Below are 7 crystals of two elements. The formation energy, maximum zone-centre phonon frequency without LO shift and minimum optical phonon frequency in the table come from SevenNet-l3i5 calculations run in SevenNet 0.13.0.

```
crystal  structure  formation energy (eV/atom)  max. phonon at Γ, no LO shift (cm⁻¹)  min. optical phonon at Γ (cm⁻¹)
Ta2Br         C2/m                      0.0802                                   160                             41.8
TiH2      fluorite                     −0.4891                                  1257                           1074.0
PtW2      fluorite                      0.6597                                   131                             74.6
Na3Bi     P6_3/mmc                     −0.3958                                   170                             29.4
FeNi        P4/mmm                     −0.1016                                   236                            186.7
IrRu        P4/mmm                     −0.0190                                   166                            111.4
Co5B2         C2/c                     −0.2477                                   616                            103.5
```

The maximum zone-centre phonon frequency without LO shift and the formation energy tend to move in opposite directions in this table. The trend breaks for FeNi and Na3Bi. Although FeNi has the higher maximum zone-centre phonon frequency without LO shift of the two (236 cm⁻¹ and 170 cm⁻¹), its formation energy is higher, at −0.1016 eV/atom against −0.3958 eV/atom.